# Calculated density and maximum zone-centre phonon frequency without LO shift for crystals that contain copper

For 21 crystals that contain copper, the table reports the density and maximum zone-centre phonon frequency without LO shift, computed at the PET-OMAD-S level in UPET.

| crystal | structure | density (g/cm³) | max. phonon at Γ, no LO shift (cm⁻¹) |
|---|---|---|---|
| Na4MgCu | I422 | 1.803 | 237 |
| K3Cu3As2 | R-3m | 4.016 | 291 |
| CuInS2 | P-4m2 | 4.846 | 298 |
| CsGaCuAs2 | P-4m2 | 5.151 | 238 |
| Cu2HgSiS4 | I-42m | 5.360 | 503 |
| Ca4Cu2PbBi | R-3m | 5.764 | 183 |
| CdCu2SnSe4 | I-42m | 5.834 | 222 |
| CuAgHgSiSe4 | I-4 | 6.330 | 395 |
| ScCuTe2 | R-3m | 6.509 | 222 |
| Cu2PbAsP | P4mm | 7.213 | 249 |
| LiCuAg2Se2 | P-6m2 | 7.474 | 352 |
| Ga3Cu2 | P-3m1 | 7.492 | 220 |
| GaCu3N | Pm-3m | 7.576 | 507 |
| AlCuAg | Imma | 7.665 | 475 |
| AlCoCu2 | P4/mmm | 7.769 | 327 |
| MgZnCu6 | P4/mmm | 7.976 | 310 |
| Al2Cu3Ag3 | Pm | 8.351 | 268 |
| CuAg2Sb | Pmn2_1 | 9.625 | 168 |
| CuPd3Sn2 | Immm | 10.345 | 196 |
| HfCu | Cm | 12.239 | 224 |
| TiCuPtW | P4mm | 14.037 | 269 |

GaCu3N shows the highest maximum zone-centre phonon frequency without LO shift in the set, 507 cm⁻¹, while CuAg2Sb shows the lowest, 168 cm⁻¹. Within the present data, the density gives little indication of the maximum zone-centre phonon frequency without LO shift. A similar density does not imply a similar maximum zone-centre phonon frequency without LO shift: Ga3Cu2 (7.492 g/cm³, 220 cm⁻¹) and GaCu3N (7.576 g/cm³, 507 cm⁻¹) are an example.